**Table of densities of states near the Fermi level for crystals that contain silicon**

The table below lists the densities of states near the Fermi level of 14 crystals that contain silicon, calculated with r2SCAN+rVV10 in VASP. The geometries used here were obtained from an earlier relaxation with PBE. Note on the mean atomic mass: it follows from the composition and is not an output of the calculations.

| crystal | structure | DOS within 0.2 eV of the Fermi level (states/eV per atom) | mean atomic mass (u) |
|---|---|---|---|
| Cr2SiP | P-6m2 | 0.516 | 40.8 |
| CoRuSi4 | R-3m | 0.312 | 45.4 |
| ZrSiSe4 | Cmmm | 0.148 | 72.5 |
| SnGeSiC | Pmm2 | 0.269 | 57.9 |
| NiPtSiGe | P4mm | 0.263 | 88.6 |
| W3Si5Ge | Fmm2 | 0.076 | 85.0 |
| BaHfFe2Si2 | P4mm | 0.670 | 80.6 |
| PtSi | Pnma | 0.229 | 111.6 |
| Ni2PdSi4Ge | Pm | 0.342 | 51.1 |
| ZrSiO | P4/nmm | 0.164 | 45.1 |
| PdSi | P2_13 | 0.300 | 67.3 |
| Si4GeSnC4 | Imm2 | 0.085 | 35.2 |
| Nb2Si | antifluorite | 0.648 | 71.3 |
| ZrTi2NbSi4 | Pm | 0.437 | 49.0 |

Within this set, knowing the density of states near the Fermi level of a crystal says little about its mean atomic mass. In terms of density of states near the Fermi level, the extremes are BaHfFe2Si2 (0.670 states/eV per atom) and W3Si5Ge (0.076 states/eV per atom).

Calculations of this kind do not show whether all of these crystals can be made, and some of them exist only on paper.